Each row of the table belongs to one of 9 crystals of space group I-4m2 and gives bulk modulus, longitudinal speed of sound and mean nearest-neighbour distance, calculated with MACE-MPA-0 in MACE 0.3.16.

| crystal | bulk modulus (GPa) | longitudinal speed of sound (km/s) | mean nearest-neighbour distance (Å) |
|---|---|---|---|
| Zr2TiSiO8 | 194.26 | 8.082 | 1.8041 |
| TaNbB2O8 | 237.92 | 8.077 | 1.5784 |
| Si3GeC2 | 143.90 | 7.842 | 1.9946 |
| ThHfSi2O8 | 172.51 | 6.290 | 1.7547 |
| CaZn2O3 | 96.10 | 5.508 | 2.0656 |
| NaAlH4 | 26.87 | 5.459 | 1.7729 |
| AlGa4As4P | 72.36 | 5.146 | 2.4545 |
| SrTiNiAs2 | 67.86 | 4.372 | 2.6474 |
| GaIn4Sb5 | 42.26 | 3.513 | 2.8149 |

As a rule, a higher longitudinal speed of sound goes with a smaller mean nearest-neighbour distance in this table. Compare Zr2TiSiO8 with ThHfSi2O8: Zr2TiSiO8 has the higher longitudinal speed of sound, 8.082 km/s against 6.290 km/s, and still its mean nearest-neighbour distance (1.8041 Å) is larger than that of ThHfSi2O8 (1.7547 Å). Looking at the mean nearest-neighbour distance alone, the range runs from 1.5784 Å for TaNbB2O8 to 2.8149 Å for GaIn4Sb5.